### A table of maximum atomic spin moment and maximum gap near the Fermi level for point defects in crystals that contain iron

For 8 point defects in crystals that contain iron, the maximum atomic spin moment and maximum gap near the Fermi level were calculated with PBE using CP2K, and the results are collected in the following table. Prior to the calculations reported here, each structure was relaxed with PBEsol.

<table>
<tr><th>crystal</th><th>crystal structure</th><th>defect</th><th>max. spin moment of an atom (μB)</th><th>max. gap near the Fermi level (eV)</th></tr>
<tr><td>LaFeBi2O6</td><td>R3</td><td>Fe-on-Bi antisite (site 1 of 2), cell of 30 atoms</td><td>4.1</td><td>0.7</td></tr>
<tr><td>ScFeO3</td><td>R32</td><td>Sc vacancy, cell of 39 atoms</td><td>4.0</td><td>0.6</td></tr>
<tr><td>KFeSe2</td><td>C2/c</td><td>Se vacancy, cell of 31 atoms</td><td>3.1</td><td>0.5</td></tr>
<tr><td>Fe2TeSO8F2</td><td>C2</td><td>O interstitial, cell of 29 atoms</td><td>4.1</td><td>0.8</td></tr>
<tr><td>AlFeBi2O6</td><td>R3</td><td>Cd-doped, cell of 40 atoms</td><td>3.9</td><td>0.8</td></tr>
<tr><td>TiFe2PbO6</td><td>R3</td><td>Fe vacancy (site 1 of 2), cell of 39 atoms</td><td>3.9</td><td>0.2</td></tr>
<tr><td>Mg3FeF8</td><td>Cmmm</td><td>F vacancy (site 1 of 3), cell of 23 atoms</td><td>3.8</td><td>1.1</td></tr>
<tr><td>BiFeO3</td><td>R3c</td><td>Pb-doped, cell of 30 atoms</td><td>3.9</td><td>0.4</td></tr>
</table>

The maximum gap near the Fermi level spans from 0.2 eV for the Fe vacancy in TiFe2PbO6 up to 1.1 eV for the F vacancy in Mg3FeF8. Comparing maximum gap near the Fermi level with maximum atomic spin moment across the table reveals no clear pattern.